The table lists the net spin moment per atom, volume per atom and formation energy of 9 crystals that contain carbon, calculated with PBE+U in VASP. The mean atomic mass follows from the formula alone and does not come from the calculations.

```
crystal     structure  net moment per atom (μB)  mean atomic mass (u)  volume per atom (Å³)  formation energy (eV/atom)
GdNi4C         P6/mmm                       1.2                    67                 12.38                       −0.23
Gd3MoC7          Cmcm                       2.0                    59                 12.56                        0.34
LiCo2C2O7          Cc                       0.1                    22                 12.94                       −1.72
Ba3V3C2O12      P-62m                       0.2                    39                 13.58                       −2.60
EuRuC2           Cmcm                       1.7                    69                 15.42                        0.05
K2NiC2O6         Fdd2                       0.2                    23                 15.60                       −1.91
EuRu2GeC         Cmcm                       1.4                    88                 16.60                       −0.25
Eu3Pt7C2         R-3m                       1.8                   154                 17.45                       −0.35
Eu4Cu4Pd8C     P4/mmm                       1.6                   101                 17.72                       −0.17
```

Gd3MoC7 shows the largest net spin moment per atom, 2.0 μB. At the other end, LiCo2C2O7 has the smallest net spin moment per atom, 0.1 μB. A larger net spin moment per atom generally goes with a higher formation energy, although not in every case. The tendency does not hold for Eu3Pt7C2 and GdNi4C. Although Eu3Pt7C2 has a larger net spin moment per atom, 1.8 μB compared with 1.2 μB, its formation energy of −0.35 eV/atom is lower than the −0.23 eV/atom of GdNi4C.